# A table of effective hole mass, minimum optical phonon frequency and effective electron mass for crystals of space group R32

The following table gives 7 crystals of space group R32 together with their effective hole mass, minimum optical phonon frequency and effective electron mass, as obtained from PBE calculations run in the unnamed code.

| crystal | hole mass (mₑ) | min. optical phonon at Γ (cm⁻¹) | electron mass (mₑ) |
|---|---|---|---|
| LaAl2BiO6 | 1.87 | -88 | 0.3 |
| InPO3 | 1.18 | -411 | 1.4 |
| LuAlO3 | 1.64 | 135 | 0.4 |
| AlBiO3 | 0.96 | 72 | 0.6 |
| ScBiO3 | 0.82 | 94 | 2.5 |
| YTlO3 | 2.05 | 93 | 0.3 |
| PbGeO3 | 0.81 | -48 | 0.6 |

We looked for a connection between effective electron mass and minimum optical phonon frequency in these data but found none that is clear. The minimum optical phonon frequency is highest for LuAlO3 (135 cm⁻¹) and lowest for InPO3 (-411 cm⁻¹).

A negative value in the phonon table should not be read as a real frequency below zero. It stands for an imaginary frequency, and that is a sign that the structure is unstable in this form.